# Calculated bulk modulus, minimum optical phonon frequency and volume per atom for crystals that contain silver

For 9 crystals that contain silver we now have bulk modulus, minimum optical phonon frequency and volume per atom, calculated at the PBEsol level in the unnamed code. They are all in the table.

```
crystal,structure,bulk modulus (GPa),min. optical phonon at Γ (cm⁻¹),volume per atom (Å³)
AgSnAs,P4_2/mmc,51.28,-53,25.4
AlAgHg2Se4,I-42m,55.98,22,26.4
In2Ag2TeSe3,C2,51.02,27,28.6
Sc5NiAg4,P4/mmm,95.65,48,18.5
Hf2AgSb3,P-4m2,103.91,58,22.1
GaAg6Sb,Pmm2,102.92,60,17.6
AlAg8,I4/mmm,119.53,83,16.5
TaCo2Ag,P4/mmm,231.58,102,13.1
AgPd3,I4/mmm,179.37,138,15.0
```

- The minimum optical phonon frequency of AgPd3 is highest in the table at 138 cm⁻¹, while that of AgSnAs is lowest at −53 cm⁻¹.
- There is a general tendency for a higher bulk modulus to come with a higher minimum optical phonon frequency.
- AgSnAs and In2Ag2TeSe3 don't fit this. The bulk modulus of AgSnAs is higher (51.28 GPa vs. 51.02 GPa), but its minimum optical phonon frequency of −53 cm⁻¹ is lower than the 27 cm⁻¹ of In2Ag2TeSe3.
- For AgSnAs and In2Ag2TeSe3 the bulk modulus is close, 51.28 GPa against 51.02 GPa. The minimum optical phonon frequency is not: −53 cm⁻¹ against 27 cm⁻¹.

Reading the phonon frequencies: a negative entry marks an imaginary mode, and that tells us the structure is not stable in this form.